For 6 crystals of space group P2_1/c that contain chlorine, the table shows the lattice parameter b, lattice parameter a, minimum direct gap and density. These were obtained from r2SCAN calculations in VASP.

```
crystal  b (Å)  a (Å)  minimum direct gap (eV)  density (g/cm³)
RbAuCl4   6.56  8.998                     1.67              3.9
KAuCl4    6.39  8.735                     1.63              3.7
K2TeCl6   7.58  7.073                     3.17              2.6
K2SnCl6   7.20  7.066                     3.40              2.7
K2TiCl6   6.94  6.935                     2.52              2.4
Na3YCl6   7.25  6.767                     5.82              2.5
```

As a tendency, the density is higher in crystals whose lattice parameter a is larger. This does not hold for every pair. The tendency fails for K2TeCl6 and K2SnCl6. Of the two, K2TeCl6 has the larger lattice parameter a, with 7.073 Å against 7.066 Å. But the density of K2TeCl6 is lower: 2.6 g/cm³ against 2.7 g/cm³. The lattice parameter a ranges from 6.767 Å for Na3YCl6 to 8.998 Å for RbAuCl4.